For this sheet I ran PBEsol calculations in VASP on 12 crystals that contain zinc. The table gives the resulting density and minimum direct gap. I obtained the mean atomic mass from the formula of each crystal, not from the calculations.

| crystal | mean atomic mass (u) | density (g/cm³) | minimum direct gap (eV) |
|---|---|---|---|
| Cs2ZnS2O6 (R-3m) | 44.66 | 4.49 | 4.203 |
| ZnBe3O4 (Amm2) | 19.55 | 3.86 | 3.531 |
| V2ZnO6 (C2) | 29.25 | 3.77 | 2.519 |
| Cs6ZnSnS6 (Cm) | 83.85 | 3.93 | 1.951 |
| Zn2SnO3 (Cm) | 49.58 | 5.65 | 1.301 |
| Mg3Zn2CdO6 (P31m) | 34.34 | 4.55 | 1.263 |
| Zn2CdSe2S (P3m1) | 72.20 | 5.17 | 1.108 |
| MgZn2SnO4 (P-42m) | 42.22 | 5.21 | 0.900 |
| ZnCd4Se2S3 (Imm2) | 76.91 | 5.15 | 0.682 |
| Zn3CdTe2S2 (Cmm2) | 78.48 | 5.27 | 0.673 |
| Zn5PbTe5Se (P3m1) | 104.26 | 5.92 | 0.192 |
| MgZnBi4O12 (Pm) | 62.09 | 7.70 | 0.151 |

The density and the minimum direct gap tend to move in opposite directions: where the density is higher, the minimum direct gap is mostly smaller. Not every pair follows this. For Zn2SnO3 the density is 5.65 g/cm³ and for ZnCd4Se2S3 it is 5.15 g/cm³, so Zn2SnO3 has the higher density, yet the minimum direct gap of Zn2SnO3, 1.301 eV, is larger than that of ZnCd4Se2S3, 0.682 eV.

The 3 crystals that contain selenium have a mean minimum direct gap of 0.661 eV. For the others the mean is 1.832 eV. The minimum direct gap is largest for Cs2ZnS2O6, with 4.203 eV, and smallest for MgZnBi4O12, with 0.151 eV. The density is nearly the same for Cs2ZnS2O6 and Mg3Zn2CdO6 (4.49 g/cm³ and 4.55 g/cm³), yet their minimum direct gaps differ clearly: 4.203 eV and 1.263 eV.